For 12 crystals of three elements we collect here the minimum direct gaps, obtained from calculations with vdW-DF-cx in VASP 6.6.1. These calculations start from structures previously relaxed with PBEsol. The mean atomic mass is included for reference. It comes from the formula, not from the calculations.

\begin{tabular}{lrrr}
\hline
crystal & structure & mean atomic mass (u) & minimum direct gap (eV) \\
\hline
ScTaO4 & P2/c & 48 & 4.12 \\
HfSnO4 & R-3m & 60 & 2.84 \\
CaHfO3 & cubic perovskite & 53 & 4.02 \\
ZrHfO4 & Cmmm & 56 & 3.69 \\
HfMoO5 & C2/m & 51 & 1.95 \\
CdPbS2 & P3m1 & 96 & 1.82 \\
Rb2Ni3S4 & Fmmm & 53 & 0.92 \\
ScBiO3 & P6\_3/mmc & 60 & 1.78 \\
GeSn3O8 & P-4m2 & 46 & 1.63 \\
SrHfO3 & cubic perovskite & 63 & 4.05 \\
GaBiO3 & C2/m & 65 & 1.99 \\
HfTiO4 & Pmn2\_1 & 48 & 3.50 \\
\hline
\end{tabular}

No clear connection between the mean atomic mass and the minimum direct gap emerges from these data. A useful split is between the 6 crystals that contain hafnium and the others. The mean minimum direct gap is 3.34 eV for the former and 2.04 eV for the latter.